### Calculated mean nearest-neighbour distance, work function and surface energy for films with (10-10) faces

The table lists mean nearest-neighbour distance, work function and surface energy for 16 films with (10-10) faces, calculated with PBEsol in the unnamed plane-wave code.

| crystal | crystal structure | film | mean nearest-neighbour distance (Å) | work function (eV) | surface energy (J/m²) |
|---|---|---|---|---|---|
| ZrS(10-10) | NiAs type | 8.7 Å | 2.5421 | 3.723 | 1.4 |
| TiReSi(10-10) | P-62m | 13.7 Å | 2.4805 | 4.583 | 3.0 |
| Ni(10-10) | hcp | 12.7 Å | 2.4143 | 5.096 | 2.4 |
| ThRh2(10-10) | P6_3/mmc | 4.0 Å | 2.6035 | 3.391 | 1.7 |
| Ag2Au7(10-10) | P-31m | 8.6 Å | 2.7959 | 4.806 | 1.2 |
| V2N3(10-10) | P-3m1 | 7.2 Å | 1.6840 | 3.749 | 2.4 |
| Hf3As2S3(10-10) | P-62m | 18.5 Å | 2.4987 | 4.342 | 1.6 |
| TaMo3N4(10-10) | P-3m1 | 12.3 Å | 2.1267 | 4.719 | 2.3 |
| BaMo3Se3(10-10) | P6_3/m | 7.7 Å | 2.6863 | 2.617 | 0.4 |
| Co2PtSi6(10-10) | P-3m1 | 13.2 Å | 2.2834 | 4.941 | 1.8 |
| MgGa3Ni4(10-10) | R-3m | 5.9 Å | 2.3935 | 4.213 | 1.7 |
| LiAg3(10-10) | P6_3/mmc | 9.8 Å | 2.7540 | 4.297 | 1.0 |
| HfTi2N3(10-10) | P-3m1 | 7.9 Å | 2.0175 | 4.083 | 2.9 |
| NbS(10-10) | NiAs type | 8.5 Å | 2.4233 | 4.303 | 1.2 |
| AuSn(10-10) | NiAs type | 7.5 Å | 2.7777 | 4.243 | 0.7 |
| Co2Rh(10-10) | P-3m1 | 6.7 Å | 2.4374 | 4.970 | 2.5 |

The highest surface energy in the table belongs to TiReSi(10-10) (3.0 J/m²), the lowest to BaMo3Se3(10-10) (0.4 J/m²). Crystals with a higher surface energy tend to have a smaller mean nearest-neighbour distance, though not in every case. The tendency does not hold for TiReSi(10-10) and TaMo3N4(10-10). Although the surface energy of TiReSi(10-10) is higher (3.0 J/m² compared with 2.3 J/m²), its mean nearest-neighbour distance of 2.4805 Å is larger than the 2.1267 Å of TaMo3N4(10-10). The 3 crystals that contain nitrogen have a mean surface energy of 2.5 J/m², compared with 1.6 J/m² for the others.